# Films with (010) faces: minimum direct gap, electron affinity and ionisation energy

Below are minimum direct gap, electron affinity and ionisation energy for 9 films with (010) faces. They come from calculations with HSE06@PBE, carried out in GPAW. Structural relaxation was done beforehand with PBEsol.

| crystal | crystal structure | film | minimum direct gap (eV) | electron affinity (eV) | ionisation energy (eV) |
|---|---|---|---|---|---|
| ZrO2(010) | P2_1/c | 7.8 Å | 3.5 | 1.3 | 4.8 |
| Si3Ge(010) | Imm2 | 6.4 Å, H-capped | 1.7 | 3.3 | 5.0 |
| Ge3TeSeS(010) | Cm | 7.9 Å | 1.3 | 3.8 | 5.1 |
| GaInAsP(010) | Cm | 6.1 Å | 1.3 | 4.5 | 5.5 |
| Li2HfO3(010) | C2/c | 4.5 Å | 3.6 | 2.3 | 5.9 |
| AlGaInN3(010) | Cm | 14.7 Å | 2.4 | 3.7 | 6.1 |
| CsCNO(010) | Pnma | 9.6 Å | 5.7 | 0.9 | 6.5 |
| SrSO3(010) | P2_1/m | 7.9 Å | 5.6 | 1.4 | 6.7 |
| Ga2S3(010) | Cc | 9.6 Å | 3.0 | 3.9 | 6.9 |

Of all entries, GaInAsP(010) shows the largest electron affinity (4.5 eV) and CsCNO(010) the smallest (0.9 eV). In most pairs of crystals, the one with the larger minimum direct gap has the smaller electron affinity. For Ga2S3(010) and Si3Ge(010) the order is different: Ga2S3(010) has the larger minimum direct gap (3.0 eV versus 1.7 eV), while its electron affinity (3.9 eV) is larger than that of Si3Ge(010) (3.3 eV). Taking the 4 crystals that contain oxygen separately, their mean electron affinity comes to 1.5 eV, while the others average 3.8 eV.